Below are Debye temperature, maximum zone-centre phonon frequency without LO shift, minimum optical phonon frequency and Poisson's ratio for 11 crystals that contain silicon. All numbers come from MACE-MPA-0 calculations run in MACE 0.3.16.

| crystal | structure | elastic Debye temperature (K) | max. phonon at Γ, no LO shift (cm⁻¹) | min. optical phonon at Γ (cm⁻¹) | Poisson's ratio |
|---|---|---|---|---|---|
| ZrTi2MoSi4 | C2/m | 441.02 | 391.29 | 58 | 0.320 |
| ZnSiO3 | Pnma | 782.11 | 802.69 | 125 | 0.268 |
| CoPd2Si6 | Immm | 258.08 | 331.20 | 72 | 0.436 |
| Ta6SiGe | Pm-3 | 342.66 | 233.07 | 83 | 0.314 |
| NbPtSi | half-Heusler | 180.63 | 239.93 | 183 | 0.450 |
| Mg4SiSnO8 | C2/m | 639.37 | 659.54 | 137 | 0.280 |
| HfTaSi | Pnma | 365.55 | 366.39 | 82 | 0.267 |
| Si3Ge | P3m1 | 480.20 | 399.41 | 116 | 0.246 |
| NaCdAgSiS4 | I-4 | 232.36 | 467.30 | 43 | 0.360 |
| Ti3Co3SiGe2 | P-6 | 457.60 | 408.67 | 84 | 0.324 |
| ZrPt7Si8 | Pm | 286.91 | 374.99 | 31 | 0.365 |

Between NbPtSi (180.63 K) and ZnSiO3 (782.11 K) lies the whole spread of Debye temperature in this table. Broadly, where the Poisson's ratio is higher, the Debye temperature is lower. ZnSiO3 and Si3Ge go against this: ZnSiO3 has the higher Poisson's ratio (0.268 against 0.246), yet its Debye temperature is higher, 782.11 K against 480.20 K. Similar Poisson's ratio, different Debye temperature: ZnSiO3 has 0.268 and 782.11 K, HfTaSi has 0.267 and 365.55 K.